**On the volume per atom, density and maximum atomic spin moment of crystals that contain cobalt**

The volume per atom, density and maximum atomic spin moment of 13 crystals that contain cobalt were calculated with PBEsol by means of the unnamed code. The values are reported in the table below. No calculation enters the mean atomic mass, which is fixed by the formula of each crystal.

| crystal | structure | volume per atom (Å³) | mean atomic mass (u) | density (g/cm³) | max. spin moment of an atom (μB) |
|---|---|---|---|---|---|
| MnFe3Co10 | P3m1 | 10.4 | 57.99 | 9.25 | 2.13 |
| HfVCo2 | P4/mmm | 13.5 | 86.82 | 10.70 | 1.06 |
| TiTaCo8Cu2 | R3m | 11.5 | 68.95 | 9.98 | 0.97 |
| Mn7Co | Cmmm | 10.8 | 55.44 | 8.51 | 2.01 |
| Al2Co3Cu3 | Fmmm | 11.3 | 52.68 | 7.75 | 1.04 |
| CoNiGe2 | P4/mmm | 12.2 | 65.72 | 8.95 | 0.45 |
| Co9CuAg2 | Pm | 11.6 | 67.47 | 9.69 | 1.68 |
| Al2Co6C | P4/mmm | 10.3 | 46.62 | 7.48 | 1.07 |
| MnCoB2 | Pmc2_1 | 7.8 | 33.87 | 7.20 | 1.49 |
| In2Co3O2 | R-3m | 13.8 | 62.63 | 7.54 | 0.18 |
| MnFe2Co | P4mm | 10.9 | 56.39 | 8.60 | 2.57 |
| ZnCoTe2 | P-4m2 | 25.5 | 94.88 | 6.18 | 1.60 |
| Mn2Co3Ni3 | P-4m2 | 10.5 | 57.84 | 9.18 | 2.53 |

At one end of the range lies ZnCoTe2, with a volume per atom of 25.5 Å³, and at the other end lies MnCoB2, with a volume per atom of 7.8 Å³. In general, a larger volume per atom is accompanied by a higher mean atomic mass, although the relation is not strict. Comparison of Al2Co3Cu3 with MnFe3Co10 shows a departure from this pattern. The volume per atom of Al2Co3Cu3 is larger (11.3 Å³ compared with 10.4 Å³), whereas its mean atomic mass is lower (52.68 u compared with 57.99 u).